Computed volume per atom, density of states near the Fermi level and formation energy of crystals of four elements

Using the unnamed code with PBEsol, we computed the volume per atom, density of states near the Fermi level and formation energy of 12 crystals of four elements. The results are listed in the table.

| crystal | structure | volume per atom (Å³) | DOS within 0.2 eV of the Fermi level (states/eV per atom) | formation energy (eV/atom) |
|---|---|---|---|---|
| HfTi2RuN4 | P4mm | 9.996 | 0.53 | -1.28 |
| Sr2RuGeO6 | I4/m | 11.528 | 0.42 | -2.06 |
| ZrHfCO | P3m1 | 12.119 | 0.24 | -1.81 |
| Ta2Co4Si3Ge | Amm2 | 12.661 | 0.50 | -0.46 |
| Sr2HfRuO6 | P4/mmm | 12.787 | 0.45 | -2.62 |
| TaNbRuC | P-6m2 | 13.528 | 0.59 | -0.41 |
| Ti2NiIrSi4 | Pm | 13.529 | 0.47 | -0.54 |
| TiAlNiAg | P4mm | 14.277 | 0.89 | -0.31 |
| FeHgPb2O4 | P4/mmm | 16.697 | 0.31 | -0.94 |
| Ti4GeSn2C | Pm | 18.238 | 0.70 | -0.11 |
| ZrTaTe2Se2 | P2/m | 25.023 | 0.51 | -0.82 |
| GaIn3Sb2P2 | R3m | 28.314 | 0.04 | -0.13 |

The volume per atom ranged from 9.996 Å³ for HfTi2RuN4 to 28.314 Å³ for GaIn3Sb2P2. I found that a larger volume per atom usually went together with a higher formation energy. An exception to this was Sr2HfRuO6: its volume per atom (12.787 Å³) was larger than that of HfTi2RuN4 (9.996 Å³), but its formation energy (-2.62 eV/atom) was lower than that of HfTi2RuN4 (-1.28 eV/atom). The mean volume per atom was 11.960 Å³ for the 4 crystals that contain ruthenium and 17.607 Å³ for the remaining ones. Ta2Co4Si3Ge and Sr2HfRuO6 had almost the same volume per atom (12.661 Å³ and 12.787 Å³), but their formation energy differed clearly, at -0.46 eV/atom and -2.62 eV/atom.